Here we have 9 crystals that contain barium, and for each one the entropy at 298 K and density were calculated with PBEsol, using VASP.

| crystal | structure | entropy at 298 K (J/(K·mol of atoms)) | density (g/cm³) |
|---|---|---|---|
| BaTaO3 | cubic perovskite | 23.13 | 9.001 |
| BaMoO4 | I4_1/a | 25.17 | 5.036 |
| BaSr3F8 | Pm-3m | 28.61 | 4.554 |
| BaS3 | P-42_1m | 33.42 | 4.037 |
| BaNaP | P-62m | 37.83 | 3.811 |
| BaCd2As2 | P-3m1 | 42.85 | 6.313 |
| Ba5Se4S | Immm | 44.81 | 4.989 |
| BaSr3 | Fm-3m | 56.81 | 3.135 |
| K3Ba | Fm-3m | 62.23 | 1.556 |

Looking across the table, a higher entropy at 298 K tends to come with a lower density. The tendency does not hold for every pair. BaCd2As2 has the higher entropy at 298 K (42.85 J/(K·mol of atoms) against 28.61 J/(K·mol of atoms) for BaSr3F8), yet its density of 6.313 g/cm³ is higher than that of BaSr3F8, at 4.554 g/cm³.

Likewise, if you compare Ba5Se4S with BaS3, you find that the entropy at 298 K of Ba5Se4S is higher, at 44.81 J/(K·mol of atoms) versus 33.42 J/(K·mol of atoms), but the density of Ba5Se4S (4.989 g/cm³) is higher than that of BaS3 (4.037 g/cm³). BaTaO3 comes out with the highest density in the table, 9.001 g/cm³, while K3Ba has the lowest, 1.556 g/cm³.